Using r2SCAN in GPAW 26.7.0, we calculate the gap between filled and empty levels and maximum atomic spin moment for each of 9 point defects in crystals that contain tungsten. The table shows the values.

```
crystal	crystal structure	defect	gap between filled and empty levels (eV)	max. spin moment of an atom (μB)
BaWO4	I4_1/a	Cl-doped, cell of 24 atoms	1.4	0.7
NaLaW2O8	I-4	W vacancy (site 1 of 2), cell of 23 atoms	0.8	0.3
MnWO4	P2/c	W vacancy, cell of 23 atoms	0.4	3.7
Ba2CaWO6	I4/m	Ba vacancy, cell of 29 atoms	0.3	0.4
WMoO6	P4mm	F interstitial, cell of 33 atoms	0.1	0.6
Sr2NiWO6	I4/m	16.7% N	0.0	1.0
Cu2WS4	–	25% As, sheet	0.0	0.2
WSeS	–	25% Bi, sheet	0.0	0.1
W2MoSe2S4	–	25% Fe, sheet	0.0	2.4
```

The gap between filled and empty levels does not follow the maximum atomic spin moment in any clear way in this set. The maximum atomic spin moment ranges from 0.1 μB for WSeS with 25% Bi to 3.7 μB for the W vacancy in MnWO4.